**Tabulated effective hole mass and minimum direct gap for crystals that contain sulfur**

Here we turn to 7 crystals that contain sulfur. Their effective hole mass and minimum direct gap, as listed in the table, come from calculations with HSE06 performed in VASP. The crystal structures had been relaxed beforehand with PBEsol.

```
crystal	structure	hole mass (mₑ)	minimum direct gap (eV)
Hg6TeS5	P31m	0.10	0.31
Cd6TeS5	P31m	0.41	1.98
AgHS	Pmc2_1	0.66	2.40
ZnCd3S4	P-43m	0.39	2.42
Zn6TeS5	P31m	0.45	2.96
MgZn3Se2S2	Cmm2	0.43	2.98
LiHS	Pmc2_1	0.92	4.68
```

The largest effective hole mass in the table, 0.92 mₑ, belongs to LiHS, whereas Hg6TeS5 has the smallest, 0.10 mₑ. Crystals with a larger minimum direct gap tend to have a larger effective hole mass as well. The tendency is not without exceptions. Thus MgZn3Se2S2 has a larger minimum direct gap than AgHS (2.98 eV against 2.40 eV), yet its effective hole mass is smaller: 0.43 mₑ compared with 0.66 mₑ. Taken together, the 3 crystals that contain tellurium reach a mean effective hole mass of 0.32 mₑ. For the remaining crystals the mean is 0.60 mₑ.